**Minimum direct gap and electron affinity in a set of films that contain indium**

The table lists 11 films that contain indium. For each, it gives the minimum direct gap and electron affinity. All values were calculated with AM05 in Quantum ESPRESSO 7.5. The structures came from an earlier relaxation. That relaxation used PBEsol.

```
crystal         crystal structure                     film  minimum direct gap (eV)  electron affinity (eV)
GaInN2(11-20)                P3m1                   10.1 Å                     0.81                    4.55
In2SeS(100)                Pmn2_1                    8.1 Å                     1.21                    4.42
InAs(110)             zinc blende                   17.2 Å                     0.41                    4.35
AlInP2(11-20)                 R3m                    8.0 Å                     1.71                    4.07
InP(110)                        –   10 Å, P at the surface                     1.14                    4.05
ScInO3(100)                  C2/m                   11.5 Å                     2.20                    4.02
GaInP2(11-20)                 R3m                    8.0 Å                     1.59                    3.94
In5As2P3(110)                   –  10 Å, As at the surface                     1.00                    3.93
In3As2P(100)                 Imm2                    8.5 Å                     1.04                    3.93
In5Sb2P3(110)                   –  10 Å, Sb at the surface                     0.50                    3.86
In2SbAs(11-20)               P3m1                    8.9 Å                     0.98                    3.86
```

6 of the crystals contain phosphorus. Their mean electron affinity is 3.96 eV. For the others it is 4.24 eV. There is no clear trend between the electron affinity and the minimum direct gap. High and low values are mixed.